**Crystals of space group I4_1/amd compared by elastic constant C11 and mean nearest-neighbour distance**

Using VASP with PBEsol, we computed the elastic constant C11 and mean nearest-neighbour distance of 19 crystals of space group I4_1/amd. The table summarizes the results. Mean atomic masses come from the chemical formulas, not from the calculations.

| crystal | mean atomic mass (u) | C11 (GPa) | mean nearest-neighbour distance (Å) |
|---|---|---|---|
| ZrCO4 | 27.87 | 391.43 | 1.525 |
| Si | 28.09 | 170.41 | 2.480 |
| MgZnO2 | 30.42 | 275.55 | 2.101 |
| LiYO2 | 31.96 | 236.54 | 2.223 |
| ZrTiO4 | 33.85 | 333.78 | 1.850 |
| YVO4 | 33.97 | 248.14 | 1.806 |
| TiSiS4 | 34.03 | 151.38 | 2.180 |
| CaZnO2 | 34.36 | 200.26 | 2.075 |
| YScN2 | 40.47 | 369.26 | 2.273 |
| Si2Ge | 42.93 | 173.01 | 2.371 |
| YSbO4 | 45.78 | 216.02 | 1.954 |
| SrSi2 | 47.93 | 87.22 | 2.601 |
| TaGaO4 | 52.44 | 449.19 | 1.845 |
| HfGeO4 | 52.52 | 384.94 | 1.808 |
| MoB | 53.38 | 583.89 | 2.084 |
| LaSi2 | 65.03 | 121.55 | 2.604 |
| WB | 97.33 | 591.51 | 2.098 |
| AuCl | 116.21 | 23.96 | 2.288 |
| AuBr | 138.44 | 20.30 | 2.407 |

Broadly, a larger mean nearest-neighbour distance goes with a lower elastic constant C11 in this set. WB runs against this trend: its mean nearest-neighbour distance is larger than that of YVO4 (2.098 Å against 1.806 Å), yet its elastic constant C11, at 591.51 GPa, is higher than the 248.14 GPa of YVO4.